Here are 7 crystals of space group Cm that contain sulfur with their band gaps, calculated with LDA (VWN) using FLEUR. Relaxation of the structures was done earlier, with PBE+D3(BJ). Unlike the other columns, the mean atomic mass is simply worked out from the formula.

| crystal | mean atomic mass (u) | band gap (eV) |
|---|---|---|
| Bi2Sb2Te2Se3S | 119 | 0.40 |
| Sc2Bi2Te3S3 | 99 | 0.75 |
| WMoSe2S2 | 84 | 0.81 |
| Sn3Se2S4 | 71 | 0.73 |
| NbWS4 | 67 | 0.00 |
| Mo2SeS3 | 61 | 0.66 |
| BeSnS2 | 48 | 1.20 |

BeSnS2 has the largest band gap in the table, at 1.20 eV, and NbWS4 the smallest, at 0.00 eV. No clear link shows up between the band gap and the mean atomic mass in this set.